Crystals that contain chlorine: calculated mean nearest-neighbour distance, formation energy and minimum direct gap

The table lists the mean nearest-neighbour distance, formation energy and minimum direct gap of 8 crystals that contain chlorine, as calculated with BLYP+D3 in SIESTA. No conclusion can be drawn from such calculations as to whether each of these crystals can be made, and some have been described only on paper.

| crystal | structure | mean nearest-neighbour distance (Å) | formation energy (eV/atom) | minimum direct gap (eV) |
|---|---|---|---|---|
| Ca4ClF7 | Pm | 2.315 | −4.05 | 5.997 |
| Ba4ClF7 | Pm | 2.656 | −4.05 | 5.899 |
| MgCdCl4 | C2/m | 2.576 | −1.93 | 3.887 |
| ZnCdCl4 | C2/m | 2.541 | −1.47 | 3.761 |
| CdHgCl4 | C2/m | 2.681 | −1.27 | 2.789 |
| Cs2Au2I3Cl3 | Fmm2 | 2.858 | −1.25 | 0.404 |
| Rb2Au2I3Cl3 | Fmm2 | 2.834 | −1.15 | 0.343 |
| K2Au2I3Cl3 | Fmm2 | 2.803 | −1.06 | 0.317 |

Crystals with a larger mean nearest-neighbour distance tend to have a smaller minimum direct gap. Against the trend, a larger mean nearest-neighbour distance is found for Ba4ClF7 than for ZnCdCl4 (2.656 Å and 2.541 Å), whereas the minimum direct gap of Ba4ClF7 is larger: 5.899 eV, compared with 3.761 eV. A deviation of the same kind is observed for Cs2Au2I3Cl3 relative to K2Au2I3Cl3. The mean nearest-neighbour distance of Cs2Au2I3Cl3 is larger, at 2.858 Å against 2.803 Å, but a larger minimum direct gap is obtained for it (0.404 eV against 0.317 eV).